Calculated lattice parameter a, elastic constant C11 and bulk modulus of crystals of space group I4/mcm

The 6 crystals of space group I4/mcm in the table are listed with their lattice parameter a, elastic constant C11 and bulk modulus. These were obtained from calculations with PBEsol in SIESTA.

| crystal | a (Å) | C11 (GPa) | bulk modulus (GPa) |
|---|---|---|---|
| Ba2Mg | 8.7893 | 29.09 | 18 |
| GaInTe2 | 8.2518 | 45.34 | 29 |
| NaGaSe2 | 7.5125 | 46.48 | 34 |
| NaGaS2 | 7.1533 | 54.63 | 37 |
| InRuSn4 | 6.9554 | 124.69 | 76 |
| Al2Cu | 6.0215 | 181.69 | 108 |

The elastic constant C11 ranges from 29.09 GPa for Ba2Mg to 181.69 GPa for Al2Cu. Sorted by the elastic constant C11, the crystals stand in exactly the reverse order of their sorting by the lattice parameter a. Of the crystals in the table, 3 contain gallium. Their mean elastic constant C11 is 48.82 GPa, against 111.82 GPa for the remaining ones.